Band gap on the k-point mesh and maximum atomic spin moment in crystals that contain vanadium

This table reports calculated band gap on the k-point mesh and maximum atomic spin moment for 19 crystals that contain vanadium. The calculations used r2SCAN in VASP 6.6.1. Before these calculations, all structures were relaxed with PBE+U. A gap below 0.1 eV counts as zero. Mean atomic masses were determined from the formulas and are not computed results.

```
crystal     structure  gap on the k-point mesh (eV)  mean atomic mass (u)  max. spin moment of an atom (μB)
NaV3Ni2O8          Cm                           0.0                  30.1                              1.67
LiVSeO4          Pnma                           0.0                  28.7                              1.91
V2NiAg2F14       C2/m                           0.0                  33.8                              1.76
VMnAgF6            C2                           0.0                  36.4                              4.63
VZnFe4O8         Imm2                           0.0                  33.4                              4.05
VMnCr2O8         C2/m                           0.2                  28.2                              2.80
CsVInO4          Imm2                           0.3                  51.8                              0.87
Li3V2FeO6         P-1                           0.4                  22.9                              4.05
Li2VOF4          Cmcm                           0.4                  19.6                              1.03
Sr3V4O9            C2                           0.4                  38.2                              1.84
VCr3F12        I4/mmm                           0.5                  27.2                              2.83
BaCa2V6O12        P-6                           0.6                  34.1                              1.80
MgVB2O6           P-1                           0.8                  19.3                              1.02
RbLaVO4        P4/nmm                           0.9                  48.5                              0.95
Rb2VF5           Cmcm                           1.1                  39.6                              1.84
Ba2VCoO6        P-3m1                           1.7                  48.1                              0.00
Ca4V2O9        P6_3/m                           2.6                  27.1                              0.00
Li2VOF5          P3_1                           2.7                  19.5                              0.00
Cs3LaV2O8      P2_1/m                           3.8                  54.8                              0.00
```

The data show a tendency for the maximum atomic spin moment to be smaller in crystals whose band gap on the k-point mesh is larger. Comparing Rb2VF5 with CsVInO4 gives a counterexample. The band gap on the k-point mesh of Rb2VF5 (1.1 eV) exceeds that of CsVInO4 (0.3 eV), while the maximum atomic spin moment of Rb2VF5 (1.84 μB) is larger than that of CsVInO4 (0.87 μB). Separating the 15 crystals that contain oxygen from the others gives mean maximum atomic spin moment values of 1.47 μB and 2.77 μB, respectively.

It should be kept in mind that such calculations do not show whether every crystal listed can be made. Some have so far been described only on paper.